## Screening crystals with the half-Heusler structure that contain phosphorus by band gap, lattice parameter a and density

This screening covered 8 crystals with the half-Heusler structure that contain phosphorus. Their band gap, lattice parameter a and density were computed with r2SCAN in GPAW and are collected in the table. Keep in mind that the mean atomic mass is taken from the formula and is not an output of the calculations.

```
crystal,band gap (eV),a (Å),density (g/cm³),mean atomic mass (u)
ScNiP,0.694,5.66,4.943,45
ZrCoP,1.454,5.68,6.578,60
LiZnP,1.588,5.70,3.696,34
ZnAgP,0.000,5.97,6.389,68
InIrP,0.000,6.06,10.087,113
NaZnP,1.060,6.08,3.530,40
YPtP,0.000,6.28,8.450,105
ZnHgP,0.000,6.28,7.947,99
```

There is a general trend for the band gap to fall as the mean atomic mass rises, although it does not hold for every crystal. ZrCoP goes against the trend when set beside ScNiP. Its mean atomic mass is higher, 60 u against 45 u, while its band gap is larger, 1.454 eV against 0.694 eV.